Below are 10 crystals of space group P-42m that contain tin with their formation energy, band gap and mean nearest-neighbour distance. The values come from calculations with PBE, run in VASP 6.6.1.

| crystal | formation energy (eV/atom) | band gap (eV) | mean nearest-neighbour distance (Å) |
|---|---|---|---|
| GeSnPb6 | 0.2412 | 0.000 | 2.904 |
| MgSn5As4 | 0.0816 | 0.000 | 2.874 |
| Al5Au4Sn3 | −0.2799 | 0.000 | 2.688 |
| TiSi2Ge4Sn | 0.1947 | 0.000 | 2.474 |
| Si6SnC | 0.3072 | 0.000 | 2.175 |
| ZrHf2SnO8 | −2.9927 | 3.821 | 2.074 |
| HfSn3O8 | −1.9937 | 1.566 | 2.044 |
| Hf2TiSnO8 | −2.8819 | 3.168 | 1.984 |
| GeSnC6 | 1.1962 | 0.847 | 1.773 |
| GeSnC14 | 1.0126 | 1.778 | 1.684 |

ZrHf2SnO8 and HfSn3O8 are close in mean nearest-neighbour distance (2.074 Å and 2.044 Å). They are far apart in band gap (3.821 eV and 1.566 eV). The mean nearest-neighbour distance and the band gap tend to move in opposite directions. A larger mean nearest-neighbour distance mostly goes with a smaller band gap. The tendency does not hold for ZrHf2SnO8 and GeSnC6. The mean nearest-neighbour distance of ZrHf2SnO8 is larger (2.074 Å, against 1.773 Å for GeSnC6). Its band gap is larger (3.821 eV, against 0.847 eV). The 3 crystals that contain oxygen have a mean band gap of 2.852 eV. The others have a mean of 0.375 eV. PBE tends to give band gaps below the measured ones.